Crystals of space group R-3c that contain sulfur: band gap, lattice parameter c and mean nearest-neighbour distance

Here we turn to 7 crystals of space group R-3c that contain sulfur. Their band gap, lattice parameter c and mean nearest-neighbour distance, as calculated with LDA in CP2K, are listed in the table that follows.

```
crystal  band gap (eV)  c (Å)  mean nearest-neighbour distance (Å)
ScBS3             1.12  18.21                               1.9523
In2S3             0.35  17.45                               2.5404
ZrHgS3            0.51  17.39                               2.4692
ZrCdS3            0.78  17.13                               2.4782
Al2S3             2.36  16.16                               2.3519
Mn2S3             0.00  15.46                               2.2239
Fe2S3             0.00  13.68                               2.1951
```

The mean nearest-neighbour distance ranges from 1.9523 Å for ScBS3 up to 2.5404 Å for In2S3. Setting the lattice parameter c beside the mean nearest-neighbour distance, we see no recognizable trend in the values of this table.